## Density, volume per atom, minimum optical phonon frequency and maximum zone-centre phonon frequency without LO shift of crystals that contain aluminium

This table collects density, volume per atom, minimum optical phonon frequency and maximum zone-centre phonon frequency without LO shift for 18 crystals that contain aluminium, each calculated with PET-OMAD-S in UPET.

```
crystal,structure,density (g/cm³),volume per atom (Å³),min. optical phonon at Γ (cm⁻¹),"max. phonon at Γ, no LO shift (cm⁻¹)"
AlWN2,P-6m2,10.4,9.5,-131.37,704.5
Al2Mo,I4_1/amd,5.6,14.8,105.20,387.3
TiAlRu,Amm2,6.5,15.0,-45.52,498.3
Ta2AlCu,Pmmm,12.2,15.4,68.96,341.1
Al6AsP5,Cm,2.6,20.8,81.25,437.7
Al2PCl,R-3m,2.7,18.8,83.99,302.9
BaLaAl8,Cmmm,3.8,21.7,57.49,363.0
Al2HgTe4,I-4,5.7,31.6,40.34,330.4
YSc2AlN4,P2/m,4.8,11.4,-107.00,693.6
TiTa2NbAl8,Imm2,6.3,15.8,85.94,354.2
Hf2AlC,R-3m,10.1,16.3,128.93,602.9
AlH3,R-3c,1.5,8.0,273.51,1934.3
AlBAs2,R3m,4.3,18.2,81.64,623.7
Al2CuPt,P-3m1,8.1,15.9,127.65,269.1
ScAl2InN4,P3m1,4.4,12.6,44.92,767.7
CsYAl8,C2/m,3.3,21.8,74.49,367.3
TiAlN2,P4/mmm,4.8,9.0,279.56,602.5
AlIn4N5,R3m,6.4,14.5,52.76,737.0
```

As a rule, the entries with a larger volume per atom are those with a lower maximum zone-centre phonon frequency without LO shift. The trend does not hold for CsYAl8 and Al2CuPt. Although the volume per atom of CsYAl8 is larger (21.8 Å³ versus 15.9 Å³), its maximum zone-centre phonon frequency without LO shift is higher (367.3 cm⁻¹ versus 269.1 cm⁻¹).

The tendency also fails for Al6AsP5 and Ta2AlCu. Although Al6AsP5 has the larger volume per atom of the two (20.8 Å³ versus 15.4 Å³), its maximum zone-centre phonon frequency without LO shift is higher: 437.7 cm⁻¹ against 341.1 cm⁻¹. Al2HgTe4 and AlH3 mark the two ends of the range in volume per atom, with 31.6 Å³ and 8.0 Å³. The mean volume per atom is 11.4 Å³ among the 5 crystals that contain nitrogen and 18.0 Å³ among the others. Phonon frequencies are listed below, with imaginary frequencies shown as negative values. A structure with any of these is not stable in the form given.